To get a feel for how such data can be read, we start from a table of 6 crystals that contain oxygen. Their band gap, maximum zone-centre phonon frequency without LO shift and minimum optical phonon frequency were calculated with PBE in Quantum ESPRESSO 7.5. One column needs no calculation at all: the mean atomic mass comes straight from the formula of each crystal.

\begin{tabular}{lrrrrr}
\hline
crystal & structure & band gap (eV) & mean atomic mass (u) & max. phonon at Γ, no LO shift (cm⁻¹) & min. optical phonon at Γ (cm⁻¹) \\
\hline
Li2O & antifluorite & 5.0 & 10.0 & 520 & 423.83 \\
MgSiO3 & C2/m & 4.4 & 20.1 & 968 & 163.55 \\
Al2O3 & Pnnm & 3.4 & 20.4 & 1151 & 51.77 \\
Ca2ZrTiO6 & I4/m & 2.9 & 31.5 & 799 & -141.18 \\
CaHfAl2O6 & P4/mmm & 2.3 & 36.9 & 811 & -206.04 \\
ScZnInO4 & R3m & 1.8 & 41.3 & 588 & 79.17 \\
\hline
\end{tabular}

Reading down the column, we find that the band gap is largest for Li2O, at 5.0 eV, and smallest for ScZnInO4, at 1.8 eV. Ordering the table by mean atomic mass gives precisely the opposite sequence of crystals to ordering it by band gap. Band gaps calculated with PBE are usually smaller than the measured ones. In this table a negative phonon frequency should be read as an imaginary one. When a structure has an imaginary frequency, it is not stable in this form.